# Calculated volume per atom, heat capacity at 300 K and Poisson's ratio of crystals of space group R-3m

The table lists the volume per atom, heat capacity at 300 K and Poisson's ratio of 8 crystals of space group R-3m. The values were calculated with PET-OMAD-S in UPET.

| crystal | volume per atom (Å³) | isobaric heat capacity at 300 K (J/(K·mol of atoms)) | Poisson's ratio |
|---|---|---|---|
| NaYSe2 | 24.96 | 25 | 0.234 |
| Ir | 14.04 | 24 | 0.263 |
| NaYS2 | 22.09 | 24 | 0.224 |
| NaInS2 | 20.77 | 24 | 0.246 |
| NaScS2 | 19.66 | 23 | 0.230 |
| NaYO2 | 13.69 | 22 | 0.263 |
| NbMo2B6 | 8.78 | 17 | 0.243 |
| LiHF2 | 8.47 | 17 | 0.311 |

- The heat capacity at 300 K increases steadily along the series NaYO2 22 J/(K·mol of atoms), NaYS2 24 J/(K·mol of atoms), NaYSe2 25 J/(K·mol of atoms).
- The heat capacity at 300 K and the volume per atom tend to rise together. A higher heat capacity at 300 K usually goes with a larger volume per atom.
- Ir and NaScS2 are an exception. Ir has the higher heat capacity at 300 K (24 J/(K·mol of atoms) against 23 J/(K·mol of atoms)). Yet its volume per atom is smaller, at 14.04 Å³ against 19.66 Å³.
- The mean heat capacity at 300 K is 24 J/(K·mol of atoms) for the 5 crystals that contain sodium. It is 19 J/(K·mol of atoms) for the rest.